Electron affinity, minimum direct gap and ionisation energy across films that contain silicon

The table lists the electron affinity, minimum direct gap and ionisation energy of 9 films that contain silicon, which we calculate with RPBE in SIESTA 5.4.2. The structures come from a prior relaxation with PBEsol.

```
crystal	crystal structure	film	electron affinity (eV)	minimum direct gap (eV)	ionisation energy (eV)
Si2Ge3Sn(100)	I-4m2	6.1 Å, H-capped	3.186	1.184	4.369
Si3Ge2(110)	C2/m	7.7 Å, H-capped	3.159	1.796	4.764
Si2GeC(010)	Cm	6.8 Å	4.478	0.454	4.809
ZnSiN2(11-20)	R-3m	8.5 Å	3.255	1.644	4.899
Si3Sn(11-20)	R3m	4.0 Å, H-capped	2.817	2.151	4.969
SiC(10-10)	P6_3mc	5.3 Å, H-capped	1.770	3.287	5.057
Si3N4(0001)	P6_3/m	4.4 Å	4.463	1.316	5.690
Al4SiO8(001)	C2/m	22.1 Å	3.693	2.733	6.426
SiO2(100)	P2_1	8.7 Å	2.680	5.613	8.163
```

The electron affinity and the minimum direct gap run in opposite directions, with a larger electron affinity generally going with a smaller minimum direct gap. The tendency does not hold for Al4SiO8(001) and Si2Ge3Sn(100). With an electron affinity of 3.693 eV, Al4SiO8(001) exceeds Si2Ge3Sn(100) (3.186 eV) in this respect, but its minimum direct gap of 2.733 eV is larger than that of Si2Ge3Sn(100), which is 1.184 eV.